Listed here are 8 films with (100) faces together with their minimum direct gap, ionisation energy and electron affinity, each value having been calculated at the LDA level in VASP 6.6.1. All calculations start from geometries that had been relaxed with PBE.

```json
[
  {"crystal": "CsAlBr4(100)", "crystal structure": "Pnma", "film": "12.6 Å", "minimum direct gap (eV)": 4.10, "ionisation energy (eV)": 6.984, "electron affinity (eV)": 2.88},
  {"crystal": "MgSiN2(100)", "crystal structure": "Pna2_1", "film": "8.0 Å", "minimum direct gap (eV)": 2.18, "ionisation energy (eV)": 5.083, "electron affinity (eV)": 2.97},
  {"crystal": "Y2ScInN4(100)", "crystal structure": "I-4m2", "film": "7.2 Å", "minimum direct gap (eV)": 1.02, "ionisation energy (eV)": 4.038, "electron affinity (eV)": 3.02},
  {"crystal": "AlB2N3(100)", "crystal structure": "Imm2", "film": "5.5 Å", "minimum direct gap (eV)": 2.75, "ionisation energy (eV)": 6.049, "electron affinity (eV)": 3.51},
  {"crystal": "SiGe5(100)", "crystal structure": "I-4m2", "film": "8.1 Å, H-capped", "minimum direct gap (eV)": 0.92, "ionisation energy (eV)": 4.628, "electron affinity (eV)": 3.73},
  {"crystal": "AlGaO3(100)", "crystal structure": "C2/m", "film": "17.9 Å", "minimum direct gap (eV)": 3.06, "ionisation energy (eV)": 7.432, "electron affinity (eV)": 4.43},
  {"crystal": "CO2(100)", "crystal structure": "P4_12_12", "film": "8.2 Å", "minimum direct gap (eV)": 5.02, "ionisation energy (eV)": 9.651, "electron affinity (eV)": 4.72},
  {"crystal": "InHO2(100)", "crystal structure": "Pmn2_1", "film": "11.7 Å", "minimum direct gap (eV)": 1.39, "ionisation energy (eV)": 6.702, "electron affinity (eV)": 5.32}
]
```

The minimum direct gap ranges from 0.92 eV for SiGe5(100) to 5.02 eV for CO2(100). As a rule, those crystals whose ionisation energy is higher also have a minimum direct gap that is larger. Not every crystal fits. SiGe5(100) has a higher ionisation energy than Y2ScInN4(100) (4.628 eV against 4.038 eV), but a smaller minimum direct gap (0.92 eV against 1.02 eV).